# Table of distance to the site's neighbours, change in volume per atom and substitution energy for point defects in crystals that contain antimony

Please find below the distance to the site's neighbours, change in volume per atom and substitution energy of 7 point defects in crystals that contain antimony, which I calculated with PET-OMat-S+D3(BJ) in UPET.

```
crystal	crystal structure	defect	mean distance to neighbours (Å)	change in volume (%)	substitution energy (eV)
BiSbTe2Se	Cm	Pb-doped, cell of 30 atoms	3.1389	-0.490	-0.1
BiSbTeSe2	R3m	P-doped, cell of 35 atoms	2.9593	-1.973	1.0
YPtSb	half-Heusler	Pb-doped, cell of 24 atoms	2.8670	0.546	1.1
Sb2AsS2	C2/m	Bi-doped, cell of 30 atoms	2.8667	2.379	0.3
BiSb3Te3Se3	R3m	Zn-doped, cell of 30 atoms	2.8504	-1.789	0.2
AlIn5Sb2P4	P3m1	Sn-doped, cell of 36 atoms	2.7505	-0.393	0.3
AlGa2SbAs2	Cm	Ge-doped, cell of 36 atoms	2.4423	-1.185	0.4
```

Across these crystals, the substitution energy and the distance to the site's neighbours vary without any clear relation to each other. The highest substitution energy belongs to Pb-doped YPtSb (1.1 eV), and the lowest substitution energy to Pb-doped BiSbTe2Se (−0.1 eV). The defect energies are for neutral defects, with atoms exchanged with the pure elements.